Calculated bulk modulus, longitudinal speed of sound, volume per atom and elastic constant C13 of crystals that contain oxygen

For each of 20 crystals that contain oxygen, we calculated the bulk modulus, longitudinal speed of sound, volume per atom and elastic constant C13 with SevenNet-l3i5, using SevenNet, and the results are collected in the table below.

| crystal | structure | bulk modulus (GPa) | longitudinal speed of sound (km/s) | volume per atom (Å³) | C13 (GPa) |
|---|---|---|---|---|---|
| Rb2Zr2O5 | P4/mmm | 86.81 | 5.418 | 17.35 | 42.2 |
| MgSc2O4 | R3m | 142.40 | 8.046 | 12.50 | 86.7 |
| CdBiO3 | R3 | 94.21 | 4.080 | 15.15 | 63.4 |
| RbMg2BO3F2 | R32 | 26.26 | 4.515 | 18.07 | 9.2 |
| NaAgO | P4/mmm | 52.78 | 4.195 | 16.05 | 24.8 |
| Ti6NO | P-31c | 146.45 | 7.023 | 13.91 | 102.2 |
| Mg2GeSnO6 | R3 | 168.62 | 7.477 | 10.74 | 99.2 |
| ZnHgO2 | P3m1 | 96.38 | 3.937 | 15.19 | 81.1 |
| ScAlO3 | R32 | 195.92 | 9.167 | 10.34 | 117.0 |
| Na2TaSbO6 | R-3 | 141.28 | 6.270 | 12.05 | 87.1 |
| Al2RuBiO6 | R3 | 163.43 | 6.033 | 10.67 | 94.7 |
| ZrNbPb2O6 | P4/mmm | 152.13 | 5.357 | 14.47 | 86.0 |
| Mg2Pt3O8 | R-3m | 117.46 | 4.460 | 12.16 | 58.5 |
| Ca2ZrHfO6 | P4/mmm | 162.98 | 7.268 | 14.12 | 72.6 |
| Mn2ZnCdO4 | P4/mmm | 152.23 | 5.863 | 11.82 | 127.7 |
| TiAlBi2O6 | P4/mmm | 181.98 | 5.604 | 11.63 | 135.2 |
| HfZnIn2O6 | R-3 | 131.45 | 5.256 | 12.98 | 77.0 |
| Y2O3 | P-4m2 | 115.97 | 6.029 | 16.05 | 59.1 |
| ZnCdSn2O6 | R3 | 129.87 | 5.185 | 12.73 | 77.0 |
| AlGa3Cu4O8 | P-3m1 | 157.70 | 6.378 | 11.05 | 108.4 |

ScAlO3 stands out with the highest longitudinal speed of sound in the table (9.167 km/s), while the lowest longitudinal speed of sound belongs to ZnHgO2 (3.937 km/s). A higher bulk modulus and a higher longitudinal speed of sound tend to go together in these crystals, even if not every crystal fits the pattern. Not every pair follows this pattern. Compare TiAlBi2O6 and MgSc2O4: TiAlBi2O6 has the higher bulk modulus, 181.98 GPa to 142.40 GPa, and still its longitudinal speed of sound, 5.604 km/s, is lower than the 8.046 km/s of MgSc2O4. ZnHgO2 and RbMg2BO3F2 likewise do not follow this pattern. With 96.38 GPa, ZnHgO2 has a higher bulk modulus than RbMg2BO3F2, which has 26.26 GPa, but the longitudinal speed of sound of ZnHgO2 (3.937 km/s) is lower than that of RbMg2BO3F2 (4.515 km/s).